Calculated longitudinal speed of sound, elastic constant C13, elastic constant C11 and elastic constant C12 for crystals of space group R3

For 15 crystals of space group R3, the longitudinal speed of sound, elastic constant C13, elastic constant C11 and elastic constant C12 were calculated with SevenNet-l3i5+D3(BJ) using SevenNet. The values are given below.

| crystal | longitudinal speed of sound (km/s) | C13 (GPa) | C11 (GPa) | C12 (GPa) |
|---|---|---|---|---|
| LuAlGa2S6 | 5.16 | 56 | 139.3 | 80 |
| La5AlO9 | 4.54 | 71 | 171.3 | 99 |
| La3ScO6 | 5.39 | 74 | 221.7 | 123 |
| Na2TaNbO6 | 5.81 | 76 | 216.2 | 83 |
| Mg2TiGeO6 | 8.11 | 95 | 325.0 | 148 |
| Mg2TiSiO6 | 9.02 | 96 | 363.1 | 163 |
| Y2ScInO6 | 6.54 | 100 | 267.6 | 143 |
| ScGa2InO6 | 6.61 | 101 | 303.1 | 155 |
| MgTi2NiO6 | 7.78 | 106 | 300.6 | 155 |
| Al3InO6 | 8.39 | 110 | 395.4 | 162 |
| Y2Al3GaIn2O12 | 7.04 | 111 | 312.6 | 162 |
| LiNbAgSbO6 | 6.36 | 111 | 251.8 | 92 |
| Sc3InO6 | 7.50 | 118 | 289.0 | 150 |
| ZrTiZn2O6 | 6.98 | 130 | 290.2 | 161 |
| HfZn2SiO6 | 6.98 | 146 | 390.3 | 175 |

The lowest longitudinal speed of sound is obtained for La5AlO9 (4.54 km/s) and the highest longitudinal speed of sound for Mg2TiSiO6 (9.02 km/s). Where a crystal has a higher elastic constant C11 than another, its longitudinal speed of sound is in most cases higher as well. A counterexample is given by HfZn2SiO6 and MgTi2NiO6. Although HfZn2SiO6 has the higher elastic constant C11 (390.3 GPa against 300.6 GPa), a lower longitudinal speed of sound is obtained for it (6.98 km/s against 7.78 km/s).